# Calculated mean nearest-neighbour distance and effective electron mass of crystals of space group Cm

The table lists the mean nearest-neighbour distance and effective electron mass of 8 crystals of space group Cm, calculated with PBEsol in VASP.

| crystal | mean nearest-neighbour distance (Å) | electron mass (mₑ) |
|---|---|---|
| Sc6AlInN8 | 2.1926 | 0.338 |
| ScAl3Ga2N6 | 1.9189 | 0.278 |
| Al3InSn2O8 | 1.9095 | 0.328 |
| Cd6TeSe5 | 2.6488 | 0.049 |
| Mg5SeS4 | 2.4570 | 0.236 |
| Al7GaSb4As4 | 2.5166 | 0.119 |
| Al3B3AsN5 | 1.6419 | 0.536 |
| B2PN | 1.6722 | 0.456 |

In most cases, a crystal whose mean nearest-neighbour distance is larger has a smaller effective electron mass. Sc6AlInN8 and ScAl3Ga2N6 run against this tendency. Sc6AlInN8 has the larger mean nearest-neighbour distance, 2.1926 Å against 1.9189 Å, but its effective electron mass, 0.338 mₑ, is larger than the 0.278 mₑ of ScAl3Ga2N6. The mean nearest-neighbour distance ranges from 1.6419 Å for Al3B3AsN5 to 2.6488 Å for Cd6TeSe5.